Below, volume per atom and shear modulus for 13 crystals that contain tantalum. All of it was calculated in UPET 0.3.1 at the PET-OMAD-S level.

| crystal | structure | volume per atom (Å³) | shear modulus (GPa) |
|---|---|---|---|
| TaCuSe3 | Amm2 | 19.78 | 27.6 |
| TiTa2W | C2/c | 16.66 | 30.0 |
| TaNbW2 | C2/c | 16.52 | 66.5 |
| Ta3NbWMo3 | Cmm2 | 16.39 | 62.6 |
| Ta3Ga2 | P4/mbm | 16.20 | 102.4 |
| TaNb2P3 | Fdd2 | 15.53 | 98.5 |
| TaVSi2As2 | P4mm | 14.96 | 106.8 |
| Ba2YTaO6 | Fm-3m | 14.92 | 79.2 |
| Ta4NbWC6 | P3m1 | 10.84 | 147.9 |
| HfTaNb2N4 | P2/m | 10.69 | 156.2 |
| HfTaVC3 | Imm2 | 10.67 | 157.6 |
| TiTaC2 | R-3m | 10.42 | 163.4 |
| TaNb4VN6 | Amm2 | 10.12 | 174.4 |

Looking at volume per atom, the range runs from 10.12 Å³ for TaNb4VN6 up to 19.78 Å³ for TaCuSe3. Crystals with a higher shear modulus tend to have a smaller volume per atom, though not in every case.

Take Ta3Ga2 and Ba2YTaO6: the shear modulus is higher for Ta3Ga2 (102.4 GPa against 79.2 GPa), but the volume per atom is larger (16.20 Å³ against 14.92 Å³). Split the table: the 3 crystals that contain carbon average 10.64 Å³ in volume per atom, the remaining ones 15.18 Å³.